# Computed longitudinal speed of sound, shear modulus and elastic constant C11 for crystals of space group P-6m2

We worked through 9 crystals of space group P-6m2 in the unnamed code, computing the longitudinal speed of sound, shear modulus and elastic constant C11 of each with r2SCAN, and the results went into the table below.

```
crystal     longitudinal speed of sound (km/s)  shear modulus (GPa)  C11 (GPa)
RbGe2AsBr2                                3.45                 14.9         45
BaAlGe                                    4.61                 37.7        111
Al3Cd                                     5.01                 27.5        114
BaAlSi                                    5.25                 40.3        122
TiTaCo6                                   6.32                126.7        425
Sc2InCuO4                                 6.51                 58.5        228
Ta3VN4                                    7.25                254.6        665
NbAlMoC                                   7.28                125.7        343
NbMo3N4                                   8.64                229.2        619
```

On the whole, elastic constant C11 and longitudinal speed of sound moved together here. Where the elastic constant C11 was higher, the longitudinal speed of sound was mostly higher. Take TiTaCo6 and Sc2InCuO4. TiTaCo6 had a higher elastic constant C11 (425 GPa vs. 228 GPa) but a lower longitudinal speed of sound (6.32 km/s vs. 6.51 km/s), which went against the trend. The highest longitudinal speed of sound in the table belonged to NbMo3N4 (8.64 km/s), and the lowest longitudinal speed of sound belonged to RbGe2AsBr2 (3.45 km/s).